Computed elastic constant C11, estimated Vickers hardness and Debye temperature of crystals of space group P3m1 that contain phosphorus

Below are elastic constant C11, estimated Vickers hardness and Debye temperature of 11 crystals of space group P3m1 that contain phosphorus. They come from MACE-MPA-0 calculations run in MACE 0.3.16.

```
crystal	C11 (GPa)	estimated Vickers hardness (GPa)	elastic Debye temperature (K)
In3AsP2	104	3.9	254
Ga3SbP2	105	4.9	306
Al3SbAsP	119	4.7	344
Al3AsPN	127	5.1	420
Al4Ga2As5P	128	5.2	347
AlGaInP3	137	5.8	376
GaAlP2	147	6.6	449
InB5Sb4P2	171	6.4	354
Al2PN	175	8.2	602
Al2Ga4PN5	225	10.6	548
B3SbAsP	230	9.6	490
```

B3SbAsP has the highest elastic constant C11 in the table, at 230 GPa. In3AsP2 has the lowest, at 104 GPa. On the whole, the elastic constant C11 follows the estimated Vickers hardness upward. One exception involves Ga3SbP2 and Al3SbAsP. Of the two, Ga3SbP2 has the higher estimated Vickers hardness, 4.9 GPa to 4.7 GPa. Its elastic constant C11, at 105 GPa, is lower than the 119 GPa of Al3SbAsP.